The data set covers 11 crystals that contain vanadium. For each of them the table gives the mean nearest-neighbour distance, net spin moment per atom and formation energy, calculated with r2SCAN in VASP 6.6.1.

```
crystal            mean nearest-neighbour distance (Å)  net moment per atom (μB)  formation energy (eV/atom)
VAg8 (I4/mmm)                                     2.89                     0.396                        0.12
VCuI2F (P2/m)                                     2.45                     0.600                       −1.07
RbVBr3 (P6_3/mmc)                                 2.86                     0.600                       −1.70
Li6VBr7Cl (I4mm)                                  2.65                     0.200                       −1.79
VInO3 (R3c)                                       2.02                     0.400                       −2.22
TiVO4 (I4_1md)                                    1.86                     0.167                       −2.99
CaVO3 (Cmcm)                                      1.89                     0.200                       −3.01
HfVO4 (Pc)                                        1.90                     0.167                       −3.26
HfTi2VO8 (Imm2)                                   1.94                     0.083                       −3.28
Zr2NbVO8 (I-4)                                    1.96                     0.167                       −3.29
ZrHfNbVO8 (I-4)                                   1.96                     0.167                       −3.31
```

In this table VAg8 reaches the highest formation energy, 0.12 eV/atom, while ZrHfNbVO8 has the lowest formation energy, −3.31 eV/atom. On the whole, a larger net spin moment per atom goes with a higher formation energy in this table. This does not hold for RbVBr3 and VAg8: RbVBr3 has the larger net spin moment per atom of the two, 0.600 μB against 0.396 μB, and still the lower formation energy, −1.70 eV/atom against 0.12 eV/atom. The 7 crystals that contain oxygen have a mean formation energy of −3.05 eV/atom, the others one of −1.11 eV/atom. VAg8 and VInO3 show how far apart the formation energy can be at nearly equal net spin moment per atom: 0.396 μB and 0.400 μB for the net spin moment per atom, 0.12 eV/atom and −2.22 eV/atom for the formation energy.